### Electron affinity, band gap and ionisation energy in films with (110) faces that contain germanium

Using VASP 6.6.1 and the r2SCAN method, we computed the electron affinity, band gap and ionisation energy for 10 films with (110) faces that contain germanium, and the table gathers them in one place. The atomic positions and cell shapes come from an earlier relaxation with PBEsol, a different method from the one used for the values themselves.

| crystal | crystal structure | film | electron affinity (eV) | band gap (eV) | ionisation energy (eV) |
|---|---|---|---|---|---|
| ZrPtGe(110) | half-Heusler | 10.8 Å | 3.82 | 0.23 | 4.1 |
| CdGeAs2(110) | I-42d | 8.4 Å | 4.44 | 0.73 | 5.2 |
| SiGe7(110) | C2/m | 13.0 Å, H-capped | 3.72 | 0.85 | 4.6 |
| CdGeP2(110) | I-42d | 8.1 Å | 4.49 | 1.03 | 5.5 |
| MgGeAs2(110) | I-42d | 8.4 Å | 4.37 | 1.05 | 5.4 |
| SiGe(110) | zinc blende | 11.8 Å, H-capped | 3.40 | 1.21 | 4.6 |
| GeSe2(110) | I-42d | 8.2 Å | 4.56 | 1.75 | 6.3 |
| GeS2(110) | I-42d | 7.9 Å | 4.63 | 2.26 | 6.9 |
| Ge2N2O(110) | Cmc2_1 | 19.7 Å | 4.33 | 2.56 | 6.9 |
| SiGeO4(110) | I4_1md | 6.5 Å | 5.40 | 3.53 | 8.9 |

The largest electron affinity belongs to SiGeO4(110) (5.40 eV), while SiGe(110) has the smallest (3.40 eV). As a rule of thumb, the ionisation energy follows the electron affinity here. A crystal whose electron affinity is larger mostly has an ionisation energy that is higher. The tendency does not hold everywhere. Compared with Ge2N2O(110), CdGeP2(110) has a larger electron affinity (4.49 eV against 4.33 eV) but a lower ionisation energy (5.5 eV against 6.9 eV).